### Table of minimum direct gaps: crystals that contain barium

LDA calculations in GPAW 26.7.0 gave the minimum direct gaps listed here for 11 crystals that contain barium. Each structure was first relaxed with r2SCAN. Unlike the other columns, the mean atomic mass is fixed by the formula.

```
crystal                    mean atomic mass (u)  minimum direct gap (eV)
BaGa2Te4 (Cccm)                             112                      0.6
BaAg2SnS4 (I222)                             75                      0.9
Ba2TiPbO6 (Amm2)                             63                      1.2
BaMg2Sb2 (P-3m1)                             86                      1.3
BaCu2O2 (I4_1/amd)                           59                      1.3
BaAu2O2 (I4_1/amd)                          113                      1.5
BaZr2SnO6 (Pmm2)                             53                      2.9
Ba2TiSnO6 (P4mm)                             54                      3.0
BaGeH2O4 (I-42d)                             34                      4.3
Ba3As2O8 (R-3m)                              53                      4.5
BaLiF3 (cubic perovskite)                    40                      6.5
```

Of all entries, BaLiF3 has the largest minimum direct gap, at 6.5 eV, while BaGa2Te4 has the smallest, at 0.6 eV. The mean atomic mass mostly falls as the minimum direct gap rises: a larger minimum direct gap tends to come with a lower mean atomic mass. The trend fails for BaAu2O2 against BaAg2SnS4. With the larger minimum direct gap (1.5 eV against 0.9 eV), BaAu2O2 has the higher mean atomic mass (113 u against 75 u).